We calculated the density, maximum zone-centre phonon frequency without LO shift and formation energy of 19 crystals that contain selenium with PET-MAD-S 1.6. The calculations were run in UPET 0.3.1, and the results are collected in the table below.

```
crystal      structure  density (g/cm³)  max. phonon at Γ, no LO shift (cm⁻¹)  formation energy (eV/atom)
Zn2BeSeS2         P3m1              4.2                                   604                       −0.98
LiInSe2           P3m1              4.4                                   388                       −0.97
MgZn5Se3S3        P3m1              4.4                                   369                       −1.04
V2SeS            P-6m2              6.2                                   348                       −0.79
LiIn2BiSe2       I-4m2              5.6                                   329                       −0.66
MgCdSe2         P6_3mc              4.4                                   323                       −1.12
VAg3Se4          I-43m              6.7                                   318                       −0.26
MgZn2Te2Se        P3m1              4.8                                   312                       −0.81
Mg2PbSe3         P-3m1              5.8                                   308                       −1.17
MgCuSe2          P-6m2              4.6                                   307                       −0.70
La2Se2S          P-6m2              4.5                                   305                       −2.09
Zn2InAgSe4          Pm              5.5                                   237                       −0.65
ScAuSe2       I4_1/amd              7.4                                   212                       −1.06
ThGeSe          I4/mmm              8.8                                   196                       −1.50
Zn3Cd4Te6Se        R3m              5.6                                   195                       −0.59
MgHg2TeSe2        Immm              8.0                                   188                       −0.46
Pb6Te3Se2S        C2/m              7.9                                   163                       −0.59
CdPbTeSe          P3m1              5.8                                   160                       −0.51
Cd6Te5Se         P-3m1              7.1                                   132                       −0.45
```

Among these crystals the maximum zone-centre phonon frequency without LO shift is highest for Zn2BeSeS2 and lowest for Cd6Te5Se, with values of 604 cm⁻¹ and 132 cm⁻¹. The density and the maximum zone-centre phonon frequency without LO shift tend to run in opposite directions here. Where the density is higher, the maximum zone-centre phonon frequency without LO shift is mostly lower. Compare V2SeS with La2Se2S: the density of V2SeS is higher (6.2 g/cm³ against 4.5 g/cm³), while its maximum zone-centre phonon frequency without LO shift is higher (348 cm⁻¹ against 305 cm⁻¹). This runs against the tendency. A mean maximum zone-centre phonon frequency without LO shift of 192 cm⁻¹ is found for the 6 crystals that contain tellurium, against 326 cm⁻¹ for all other crystals in the table.

It should be kept in mind that not every crystal listed here is known to be makeable. Some have so far been studied only in calculations.